For this exercise we calculated the minimum direct gap and formation energy of 15 crystals of four elements with r2SCAN, using the unnamed code, and collected the results in the table.

\begin{tabular}{lrr}
\hline
crystal & minimum direct gap (eV) & formation energy (eV/atom) \\
\hline
LaLuAl2O6 (R32) & 5.457 & -3.56 \\
La2AlInO6 (R-3) & 5.044 & -3.16 \\
CaZr2PbO6 (P4/mmm) & 3.384 & -3.03 \\
ScAl2BiO6 (I-42m) & 3.195 & -2.79 \\
YAlGa2O6 (Cm) & 3.720 & -2.74 \\
BaMgSO (Cmcm) & 3.122 & -2.49 \\
SiGeSn2O8 (Cmmm) & 2.313 & -2.01 \\
Y3ZnTlP4 (P-43m) & 2.036 & -0.96 \\
HfZnAu2S4 (I-42m) & 1.503 & -0.71 \\
ZnCu2SiS4 (Pmn2\_1) & 1.787 & -0.70 \\
Zn2CdTe2Se (Cm) & 1.228 & -0.63 \\
Zn4CdTe4Se (Imm2) & 1.525 & -0.61 \\
Pb8Te4SeS3 (R-3m) & 0.870 & -0.58 \\
ZnSnPbSe4 (I-4) & 1.447 & -0.49 \\
Sn4PbTe2S3 (R3m) & 0.309 & -0.39 \\
\hline
\end{tabular}

No crystal in the table exceeds Sn4PbTe2S3 in formation energy (-0.39 eV/atom), and none falls below LaLuAl2O6 (-3.56 eV/atom). In most cases, the crystal with the larger minimum direct gap has the lower formation energy. Compare YAlGa2O6 with CaZr2PbO6. Although YAlGa2O6 has the larger minimum direct gap of the two (3.720 eV against 3.384 eV), its formation energy of -2.74 eV/atom is higher than the -3.03 eV/atom of CaZr2PbO6. Among the crystals that contain oxygen, 7 in number, the formation energy averages -2.83 eV/atom. The other crystals average -0.63 eV/atom.